Worked example: the minimum direct gaps of crystals that contain bismuth

The following table gives calculated values for the minimum direct gaps of 11 crystals that contain bismuth. The calculations were carried out in GPAW with GLLB-SC. All structures had been relaxed beforehand, using PBE+D3(BJ). The mean atomic mass is included for comparison. It is fixed by the formula and is not a computed result.

| crystal | minimum direct gap (eV) | mean atomic mass (u) |
|---|---|---|
| BiAsN2F2 (C2/c) | 3.81 | 58.32 |
| CuBiP2Se6 (P-31c) | 1.78 | 80.83 |
| AgBiP2Se6 (R-3) | 2.18 | 85.26 |
| BiSbS3 (C2/m) | 1.31 | 85.38 |
| BiSCl (Pnma) | 3.17 | 92.16 |
| Ca4BiI5 (I4/mmm) | 3.35 | 100.38 |
| BiSBr (Pnma) | 3.43 | 106.98 |
| BiSbSe2I2 (P2_1/m) | 2.43 | 123.75 |
| YBiI6 (R3) | 4.56 | 132.41 |
| YBiTe3 (R3m) | 1.53 | 136.14 |
| Bi4Te3Se3 (P2/m) | 0.56 | 145.56 |

If we compare mean atomic mass and minimum direct gap, no consistent pattern emerges in this set. Averaged over the 4 crystals that contain selenium, the minimum direct gap comes to 1.74 eV, compared with 3.02 eV for the others. The minimum direct gap ranges from 0.56 eV for Bi4Te3Se3 to 4.56 eV for YBiI6.